Crystals of space group P3m1 that contain tin: calculated density, lattice parameter a and formation energy

The table below collects the calculated density, lattice parameter a and formation energy of 10 crystals of space group P3m1 that contain tin, obtained with vdW-DF-C09 in SIESTA. Mean atomic masses are taken from the formula rather than from the calculations.

```
crystal	density (g/cm³)	a (Å)	formation energy (eV/atom)	mean atomic mass (u)
Ge2SnPb2C	7.564	3.6307	0.739	115.06
MoSnSe4	6.409	3.6224	-0.308	88.42
CoCuSnBi	10.083	4.0830	0.143	112.54
MgSnN2	4.902	3.4546	-0.522	42.76
MoSnTe4	7.261	3.7235	-0.002	120.84
CoCuAuSn	10.932	3.9569	0.267	109.54
Zr2Ge2SnC	5.910	3.2868	0.156	76.40
CoCuPdSn	9.048	3.8805	0.240	86.90
Ag9Sn5	9.040	3.0991	0.099	111.74
Mo3Ge2Sn2C3	6.675	3.3428	0.494	70.66
```

- The lattice parameter a ranges from 3.0991 Å for Ag9Sn5 to 4.0830 Å for CoCuSnBi.
- Broadly, the lattice parameter a and the density move in the same direction: the larger the one, the higher the other, with some exceptions.
- Against this tendency, MoSnSe4 has a larger lattice parameter a than Ag9Sn5 (3.6224 Å against 3.0991 Å) but a lower density (6.409 g/cm³ against 9.040 g/cm³).
- Splitting the table, the 3 crystals that contain copper average 3.9735 Å in lattice parameter a, and the rest 3.4514 Å.